**Formation energy and density of crystals that contain niobium**

For 10 crystals that contain niobium, the formation energy and density were calculated with r2SCAN in VASP and are given in the table. The calculations do not indicate whether each crystal can be made, and some of those listed exist only on paper.

```json
[
  {"crystal": "KSrTaNbO6", "structure": "F-43m", "formation energy (eV/atom)": -3.07, "density (g/cm³)": 6.363},
  {"crystal": "HfNb3O8", "structure": "C222", "formation energy (eV/atom)": -2.96, "density (g/cm³)": 6.496},
  {"crystal": "Ti2NbWO8", "structure": "Pm", "formation energy (eV/atom)": -2.87, "density (g/cm³)": 6.293},
  {"crystal": "TaNbW2O8", "structure": "Cmm2", "formation energy (eV/atom)": -2.44, "density (g/cm³)": 9.227},
  {"crystal": "Ta3Nb2VAs3P3", "structure": "C2", "formation energy (eV/atom)": -0.81, "density (g/cm³)": 9.319},
  {"crystal": "Ta2Nb3V2C7", "structure": "R3m", "formation energy (eV/atom)": -0.64, "density (g/cm³)": 9.254},
  {"crystal": "Nb5As6", "structure": "P6_3/mcm", "formation energy (eV/atom)": -0.49, "density (g/cm³)": 7.313},
  {"crystal": "TaNb4As5", "structure": "C2/m", "formation energy (eV/atom)": -0.38, "density (g/cm³)": 8.382},
  {"crystal": "Nb12Al2GaSn", "structure": "Fm-3", "formation energy (eV/atom)": -0.23, "density (g/cm³)": 7.992},
  {"crystal": "NbAl10W", "structure": "P312", "formation energy (eV/atom)": -0.22, "density (g/cm³)": 4.881}
]
```

- The formation energy ranges from -3.07 eV/atom for KSrTaNbO6 to -0.22 eV/atom for NbAl10W.
- No clear relation between the density and the formation energy is seen in this table.
- Despite almost equal values of density, 9.227 g/cm³ for TaNbW2O8 and 9.319 g/cm³ for Ta3Nb2VAs3P3, the formation energy is -2.44 eV/atom for the one and -0.81 eV/atom for the other.
- A mean formation energy of -2.83 eV/atom is found for the 4 crystals that contain oxygen, compared with -0.46 eV/atom for the rest.